**Calculated work function and surface energy of films that contain germanium**

Here we collect 9 films that contain germanium together with their work function and surface energy. Every value was calculated with PBE, using VASP.

| crystal | crystal structure | film | work function (eV) | surface energy (J/m²) |
|---|---|---|---|---|
| ZnGeAsP(11-20) | R3m | 6.0 Å | 5.186 | 0.50 |
| Ru2SiGe(001) | P2_1 | 9.6 Å | 4.528 | 2.09 |
| MoGe2(010) | Pnma | 7.0 Å | 4.503 | 1.71 |
| NiGe(010) | Pnma | 5.2 Å | 4.456 | 1.36 |
| Mg2GeSe3(11-20) | P-3m1 | 5.9 Å | 4.383 | 0.68 |
| W3Si5Ge(010) | Fmm2 | 20.7 Å | 4.333 | 2.31 |
| LiBe2GePb(100) | P4/nmm | 3.9 Å | 4.209 | 0.45 |
| LaCu2Ge2(100) | I4/mmm | 4.2 Å | 3.926 | 1.19 |
| CeNi2SiGe(100) | I4mm | 8.2 Å | 3.897 | 1.51 |

For these crystals, the surface energy does not rise or fall in any regular way with the work function. The surface energy is highest for W3Si5Ge(010), at 2.31 J/m², and lowest for LiBe2GePb(100), at 0.45 J/m².